### Volume per atom and formation energy of crystals of space group Cmmm: calculated values

For 10 crystals of space group Cmmm, the volume per atom and formation energy were computed at the LAK level with VASP 6.6.1. The values are given in the table. Values of the mean atomic mass were taken from the formula of each crystal rather than from the calculations.

| crystal | volume per atom (Å³) | formation energy (eV/atom) | mean atomic mass (u) |
|---|---|---|---|
| SnSiO4 | 9.995 | −2.2682 | 35.1 |
| HfSiO4 | 10.201 | −3.2032 | 45.1 |
| ScTaO4 | 12.150 | −3.5341 | 48.3 |
| YTaO4 | 13.542 | −3.5205 | 55.6 |
| LaTaO4 | 15.117 | −3.3910 | 64.0 |
| TiCo2Mo | 13.305 | 0.1942 | 65.4 |
| TiTa3C4 | 11.116 | −0.7871 | 79.8 |
| Ta3NbC4 | 11.380 | −0.6657 | 85.5 |
| NbMo | 17.630 | −0.0722 | 94.4 |
| CoIr2Sn3 | 19.438 | −0.0500 | 133.3 |

A higher mean atomic mass was, as a rule, accompanied by a higher formation energy. One deviation concerned YTaO4 and SnSiO4. Although YTaO4 had the higher mean atomic mass, with 55.6 u against 35.1 u, its formation energy (−3.5205 eV/atom) was lower than that of SnSiO4 (−2.2682 eV/atom). Averaged over the 5 crystals that contain oxygen, the formation energy was −3.1834 eV/atom. The remaining crystals averaged −0.2762 eV/atom.